Crystals that contain germanium: density, mean nearest-neighbour distance and minimum direct gap

I ran PBEsol calculations in VASP for 7 crystals that contain germanium, and the table gives the resulting density, mean nearest-neighbour distance and minimum direct gap.

| crystal | density (g/cm³) | mean nearest-neighbour distance (Å) | minimum direct gap (eV) |
|---|---|---|---|
| ZrSiGeN4 (I2_12_12_1) | 5.313 | 1.81 | 2.91 |
| LiTaGeO5 (C2/c) | 5.608 | 1.83 | 3.80 |
| SiGe5N8 (F-43m) | 6.173 | 1.88 | 1.91 |
| Li8GeSnO8 (Amm2) | 3.442 | 1.89 | 3.21 |
| Zn2GePb2O8 (C2/m) | 7.171 | 1.96 | 0.46 |
| HfGeSn2N4 (Cm) | 7.473 | 1.98 | 1.55 |
| GeSe (Pnma) | 5.809 | 2.60 | 0.85 |

The density ranges from 3.442 g/cm³ for Li8GeSnO8 to 7.473 g/cm³ for HfGeSn2N4. There is a general tendency for the density to be lower in crystals whose minimum direct gap is larger, with some departures. Compare LiTaGeO5 with ZrSiGeN4. The minimum direct gap is 3.80 eV for LiTaGeO5 and 2.91 eV for ZrSiGeN4, so it is larger for LiTaGeO5, yet the density of LiTaGeO5, 5.608 g/cm³, is higher than the 5.313 g/cm³ of ZrSiGeN4.